Calculated Fermi velocities for crystals with the rock-salt structure that contain carbon

We ran WC calculations in FLEUR MaX-R8.1 on 6 crystals with the rock-salt structure that contain carbon, and what you see in the table are the resulting Fermi velocities. Just so it's clear, the relaxation of the structures was done earlier, with PBE. You get the mean atomic mass straight from the formula, so it isn't a calculated result.

```
crystal,mean atomic mass (u),mean Fermi velocity (×10⁵ m/s)
VC,31.48,4.637
SiC,20.05,5.039
ZrC,51.62,5.347
TiC,29.94,5.612
NbC,52.46,8.003
TaC,96.48,9.400
```

Now compare Fermi velocity with mean atomic mass: crystals with a higher Fermi velocity mostly have a higher mean atomic mass too. Against the trend, SiC has a higher Fermi velocity than VC, 5.039 ×10⁵ m/s against 4.637 ×10⁵ m/s, and a mean atomic mass that is lower, 20.05 u against 31.48 u. The Fermi velocity spans from 4.637 ×10⁵ m/s for VC up to 9.400 ×10⁵ m/s for TaC.